### Calculated mean nearest-neighbour distance and formation energy for crystals that contain antimony

Entries: 16 crystals that contain antimony. Columns: mean nearest-neighbour distance and formation energy, as calculated with MACE-MPA-0 in MACE.

| crystal | mean nearest-neighbour distance (Å) | formation energy (eV/atom) |
|---|---|---|
| BiSb7 (R3m) | 2.9444 | 0.002 |
| Pt7Sb (Fm-3m) | 2.8459 | -0.115 |
| Al2Ga2InSb5 (Imm2) | 2.7045 | -0.152 |
| Al3Ga3Bi2SbAs3 (Cm) | 2.5479 | -0.176 |
| Ga3SbN2 (P3m1) | 2.1106 | -0.195 |
| Ga7SbAs8 (Pm) | 2.4995 | -0.257 |
| Ga3InSbAs3 (Amm2) | 2.5315 | -0.263 |
| Tl9Sb2AsS9 (P3m1) | 2.6759 | -0.336 |
| Al4SbN3 (Cm) | 1.9676 | -0.782 |
| K2La2Sb2O (Imm2) | 2.7987 | -1.354 |
| NbPb2SbO6 (P4/mmm) | 2.2136 | -1.680 |
| BiSbP2O10 (P-1) | 1.6777 | -1.788 |
| KSbO3 (R-3) | 2.1440 | -1.791 |
| NaLi3Nb2Sb2O12 (R3) | 2.0137 | -2.192 |
| Ta4SbAs3O16 (P2) | 1.8979 | -2.332 |
| Sr2GaSbO6 (I4/m) | 2.1304 | -2.379 |

The mean nearest-neighbour distance is largest for BiSb7 and smallest for BiSbP2O10, at 2.9444 Å and 1.6777 Å. The mean nearest-neighbour distance and the formation energy tend to rise together, with some exceptions. Not every pair follows this. For K2La2Sb2O the mean nearest-neighbour distance is 2.7987 Å, for Ga3SbN2 it is 2.1106 Å, yet the formation energy of K2La2Sb2O, at -1.354 eV/atom, is lower than the -0.195 eV/atom of Ga3SbN2. With almost equal mean nearest-neighbour distance, 2.8459 Å for Pt7Sb and 2.7987 Å for K2La2Sb2O, the two still differ clearly in formation energy, at -0.115 eV/atom and -1.354 eV/atom.